The table below gives defect formation energy, outward shift of the neighbours and maximum shift of a host atom for 8 point defects in crystals that contain cadmium. All values were obtained from SevenNet-l3i5+D3(BJ) calculations carried out in SevenNet 0.13.0.

| crystal | crystal structure | defect | defect formation energy (eV) | mean outward shift of neighbours (Å) | max. shift of a host atom (Å) |
|---|---|---|---|---|---|
| Mg3Zn2CdSe6 | P3m1 | Se vacancy (site 2 of 6), cell of 35 atoms | 3.9 | -0.469 | 0.90 |
| Cd3SeS2 | P3m1 | Cd-on-Se antisite, cell of 24 atoms | 2.9 | 0.144 | 0.54 |
| MgCdS2 | P3m1 | Mg vacancy, cell of 35 atoms | 4.8 | -0.104 | 0.24 |
| Zn3CdSn2O8 | Imm2 | Cd-on-Sn antisite, cell of 28 atoms | 4.8 | 0.160 | 0.24 |
| Cd6TeSe5 | R3 | Se-on-Cd antisite (site 3 of 4), cell of 24 atoms | 2.2 | -0.019 | 0.18 |
| Lu4CdNi | F-43m | Lu vacancy (next to 2 Ni), cell of 23 atoms | 2.1 | -0.096 | 0.10 |
| Cd2SnO4 | Pbam | Sn-on-Cd antisite, cell of 28 atoms | 0.4 | 0.054 | 0.08 |
| Cd4Hg2Se3S3 | P3m1 | Hg-on-Cd antisite (site 2 of 4), cell of 36 atoms | 0.8 | 0.022 | 0.03 |

As a rule, though not without exceptions, the crystals with the larger maximum shifts of a host atom also show the higher defect formation energies. The Se vacancy in Mg3Zn2CdSe6 runs against this trend. Its maximum shift of a host atom is larger than that of the Mg vacancy in MgCdS2 (0.90 Å against 0.24 Å), yet its defect formation energy is lower (3.9 eV against 4.8 eV).